**Calculated band gap, lattice parameter a and density for crystals with the wurtzite structure**

Below are the band gap, lattice parameter a and density of 10 crystals with the wurtzite structure. Each value comes from an MS2 calculation carried out in VASP.

| crystal | band gap (eV) | a (Å) | density (g/cm³) |
|---|---|---|---|
| AlN | 4.653 | 3.1015 | 3.29 |
| CdS | 1.518 | 4.1630 | 4.72 |
| NbN | 0.000 | 3.1578 | 6.83 |
| AlSb | 1.430 | 4.3549 | 4.20 |
| CdO | 0.000 | 3.6657 | 6.48 |
| SiGe | 0.822 | 3.9132 | 3.91 |
| CdTe | 1.047 | 4.5998 | 5.77 |
| BeO | 8.206 | 2.6867 | 3.04 |
| CdSe | 0.982 | 4.3351 | 5.53 |
| InP | 1.052 | 4.1647 | 4.70 |

Crystals with a higher density tend to have a smaller band gap. Not every pair fits, however. Compared with SiGe, CdS has the higher density, 4.72 g/cm³ against 3.91 g/cm³, and still its band gap of 1.518 eV is larger than the 0.822 eV of SiGe. In CdO 0.000 eV, CdS 1.518 eV, CdSe 0.982 eV, CdTe 1.047 eV, the steps down the group do not move the band gap consistently one way.